## Results for point defects in crystals that contain gold: change in volume per atom, density of states near the Fermi level and distance to the site's neighbours

For 12 point defects in crystals that contain gold, change in volume per atom, density of states near the Fermi level and distance to the site's neighbours were calculated with PBEsol in VASP and are tabulated below.

<table>
<tr><th>crystal</th><th>crystal structure</th><th>defect</th><th>change in volume (%)</th><th>DOS within 0.4 eV of the Fermi level (states/eV per atom)</th><th>mean distance to neighbours (Å)</th></tr>
<tr><td>AuPd</td><td>R-3m</td><td>Cu-doped, cell of 32 atoms</td><td>-1.00</td><td>0.766</td><td>2.762</td></tr>
<tr><td>NiAuO2</td><td>P-4m2</td><td>25% Cl</td><td>17.05</td><td>0.648</td><td>2.252</td></tr>
<tr><td>AuSb2</td><td>Pa-3</td><td>6.25% Bi</td><td>0.55</td><td>0.411</td><td>2.875</td></tr>
<tr><td>HfAu2</td><td>I4/mmm</td><td>Al-doped, cell of 27 atoms</td><td>-0.70</td><td>0.366</td><td>2.853</td></tr>
<tr><td>Au4Pt</td><td>R-3m</td><td>Pb-doped, cell of 35 atoms</td><td>1.68</td><td>0.360</td><td>2.913</td></tr>
<tr><td>CuAu2Sn3</td><td>P6_3/mcm</td><td>25% Ag</td><td>1.62</td><td>0.359</td><td>2.784</td></tr>
<tr><td>Au2PdSn3</td><td>R-3c</td><td>Ag-doped, cell of 24 atoms</td><td>1.28</td><td>0.358</td><td>2.850</td></tr>
<tr><td>Mg2Au3</td><td>P-3m1</td><td>8.33% Pb</td><td>1.16</td><td>0.329</td><td>3.088</td></tr>
<tr><td>Ga2Au</td><td>antifluorite</td><td>Hg-doped, cell of 24 atoms</td><td>1.84</td><td>0.304</td><td>2.761</td></tr>
<tr><td>Ag3Au</td><td>Cu3Au type</td><td>Ga-doped, cell of 32 atoms</td><td>-0.09</td><td>0.275</td><td>2.853</td></tr>
<tr><td>GaAu</td><td>Pnma</td><td>25% Si</td><td>-0.92</td><td>0.270</td><td>2.707</td></tr>
<tr><td>BeAu</td><td>P2_13</td><td>12.5% In</td><td>2.86</td><td>0.184</td><td>2.728</td></tr>
</table>

Here the distance to the site's neighbours and the change in volume per atom are not clearly related. Of all entries, Mg2Au3 with 8.33% Pb has the largest distance to the site's neighbours, at 3.088 Å, and NiAuO2 with 25% Cl the smallest, at 2.252 Å.